Here I collect 9 crystals of two elements and give their volume per atom, elastic constant C13 and Debye temperature, each calculated with PET-MAD-S 1.6 using UPET 0.3.1.

| crystal | volume per atom (Å³) | C13 (GPa) | elastic Debye temperature (K) |
|---|---|---|---|
| Ge3N4 (P6_3/m) | 12.3 | 99.78 | 566 |
| Lu2Y (R-3m) | 29.9 | 23.39 | 152 |
| YPb2 (P6/mmm) | 29.1 | 38.01 | 109 |
| Si5Sn (I-4m2) | 22.3 | 54.56 | 443 |
| Si11Sn (P3m1) | 21.3 | 36.52 | 504 |
| TaAs2 (I4/mmm) | 16.7 | 58.39 | 375 |
| NbSi2 (P6_222) | 14.5 | 75.00 | 680 |
| Nb2Mo (P-3m1) | 17.3 | 116.48 | 268 |
| SiGe (P-3m1) | 21.4 | 30.27 | 425 |

The Debye temperature ranges from 109 K for YPb2 to 680 K for NbSi2. As a tendency, the Debye temperature falls as the volume per atom rises in this table. Compare Si5Sn with Nb2Mo. Although Si5Sn has the larger volume per atom, 22.3 Å³ against 17.3 Å³, its Debye temperature of 443 K is higher than that of Nb2Mo, 268 K. Comparing Si11Sn with TaAs2 gives another exception. With 21.3 Å³ against 16.7 Å³, the volume per atom of Si11Sn is larger, whereas its Debye temperature is higher: 504 K against 375 K. The 4 crystals that contain silicon have a mean Debye temperature of 513 K, the others one of 294 K.